This section reports the ionisation energy and minimum direct gap of 18 films that contain sulfur. The values were calculated with the unnamed code, using r2SCAN. All structures were relaxed beforehand with PBEsol, and these geometries were kept for the present calculations.

```
crystal            crystal structure    film  ionisation energy (eV)  minimum direct gap (eV)
MgCdSeS(11-20)                  P3m1   8.3 Å                     6.6                      2.9
ZnS(11-20)                    P6_3mc   3.8 Å                     6.4                      3.5
TiCdCu2S4(100)                 I-42m  13.6 Å                     6.4                      0.9
Zn2CdHgS4(11-20)                P3m1   3.9 Å                     6.3                      2.8
WPbS4(001)                    I4_1/a  15.5 Å                     6.3                      1.1
Zn4CdS5(11-20)                   R3m   5.8 Å                     6.2                      2.7
Zn4Se3S(11-20)                   R3m   3.9 Å                     6.1                      3.0
Li3PS4(100)                    I-42m   5.5 Å                     5.9                      3.1
ZnHgSeS(11-20)                   R3m   4.1 Å                     5.9                      2.1
Cd4As2S(11-20)                  P3m1   4.4 Å                     5.4                      2.1
Zn2Cd2TeS3(11-20)               P3m1  10.1 Å                     5.4                      1.6
Hg5Te2Se2S(11-20)                R3m   8.8 Å                     5.3                      0.9
TaInSe2S2(001)                P2_1/c   9.5 Å                     5.0                      0.6
Pb5TeSeS3(11-20)                 R3m   8.6 Å                     4.8                      1.5
ReMoTe2S2(110)                  Imm2  10.1 Å                     4.8                      0.4
Pb4TeSe2S(110)                  P4mm  15.4 Å                     4.4                      0.7
Sn3Te2S(10-10)                 P-3m1  15.0 Å                     4.3                      0.2
CsAg3S2(100)                    C2/m  14.6 Å                     4.0                      0.8
```

A broad positive relation between minimum direct gap and ionisation energy is observed: a larger minimum direct gap mostly goes with a higher ionisation energy. Compare Li3PS4(100) and TiCdCu2S4(100): the minimum direct gap is larger for Li3PS4(100) (3.1 eV against 0.9 eV), whereas the ionisation energy of Li3PS4(100) is lower (5.9 eV against 6.4 eV). This does not follow the tendency.

Of the crystals listed, MgCdSeS(11-20) has the highest ionisation energy, 6.6 eV, and CsAg3S2(100) has the lowest ionisation energy, 4.0 eV. Separating the 6 crystals that contain tellurium from the others gives mean ionisation energies of 4.8 eV and 5.9 eV, respectively.